### Table of bulk modulus, density and Young's modulus for crystals of three elements

The bulk modulus, density and Young's modulus of 8 crystals of three elements were calculated with PET-OMAD-S, using UPET, and are collected in the table.

```
crystal,structure,bulk modulus (GPa),density (g/cm³),Young's modulus (GPa)
Zn2TeS,P3m1,58.9,5.1,68.18
TaV4Mo,F-43m,193.6,9.4,164.64
Sc3GaN4,I4/mmm,200.2,5.0,353.59
MgZnAg6,P4/mmm,100.3,9.3,100.64
Ti5Se3S,Cm,89.3,5.5,128.63
Nb3MoN4,Pm-3m,338.9,8.6,342.12
Sn4As3P,Pm-3m,73.5,6.7,86.51
Hf3Ga2Cu4,P-62m,130.9,11.2,165.36
```

- The highest density belongs to Hf3Ga2Cu4 (11.2 g/cm³) and the lowest to Sc3GaN4 (5.0 g/cm³).
- Across this table, the density gives no clear guide to the bulk modulus.
- A similar density need not mean a similar bulk modulus: Zn2TeS and Sc3GaN4 have densities of 5.1 g/cm³ and 5.0 g/cm³ but bulk moduli of 58.9 GPa and 200.2 GPa.